### Calculated density of states near the Fermi level, net spin moment per atom and degree of spin polarisation near the Fermi level of crystals of three elements

We calculate the density of states near the Fermi level, net spin moment per atom and degree of spin polarisation near the Fermi level of 7 crystals of three elements with rev-vdW-DF2 in VASP 6.6.1, and the table below gives the results.

| crystal | DOS within 0.2 eV of the Fermi level (states/eV per atom) | net moment per atom (μB) | degree of spin polarisation (%) |
|---|---|---|---|
| FeCuI4 (P2/m) | 1.024 | 0.8 | 29.57 |
| FeAgH4 (Cmmm) | 0.518 | 0.3 | 71.30 |
| Fe2AsCl (P4mm) | 0.513 | 1.2 | 16.75 |
| Co2NF (R3m) | 0.471 | 0.5 | 1.68 |
| CuGeO2 (Cm) | 0.429 | 0.1 | 51.33 |
| Zn2CrSe4 (P-42m) | 0.345 | 0.3 | 100.00 |
| VSn2S6 (P-3m1) | 0.329 | 0.1 | 84.34 |

In most cases, a higher density of states near the Fermi level goes with a larger net spin moment per atom. FeAgH4 and Co2NF go against this tendency: FeAgH4 has the higher density of states near the Fermi level (0.518 states/eV per atom against 0.471 states/eV per atom), yet its net spin moment per atom is smaller, 0.3 μB against 0.5 μB. FeAgH4 and Fe2AsCl have nearly the same density of states near the Fermi level (0.518 states/eV per atom and 0.513 states/eV per atom), but clearly different values of net spin moment per atom: 0.3 μB and 1.2 μB.